I run LDA (VWN) calculations in FLEUR for 7 crystals of space group P6_3mc, and the table shows the resulting band gaps. I relaxed the crystal structures beforehand with r2SCAN+D3(BJ), a different method from the one behind these values. The mean atomic mass is taken from the formula, not from the calculations.

| crystal | band gap (eV) | mean atomic mass (u) |
|---|---|---|
| ZnIn2S4 | 0.18 | 60.47 |
| SnS2 | 1.08 | 60.94 |
| MoSeS | 0.74 | 68.99 |
| SnSeS | 0.61 | 76.58 |
| MoPI | 0.00 | 84.61 |
| Ag2IBr | 0.88 | 105.64 |
| WSe2 | 1.00 | 113.93 |

The band gap ranges from 0.00 eV for MoPI up to 1.08 eV for SnS2. Sorting by mean atomic mass does not bring the band gap into any clear order in this set. The mean atomic mass hardly separates ZnIn2S4 (60.47 u) from SnS2 (60.94 u), while the band gap does: 0.18 eV for ZnIn2S4, 1.08 eV for SnS2.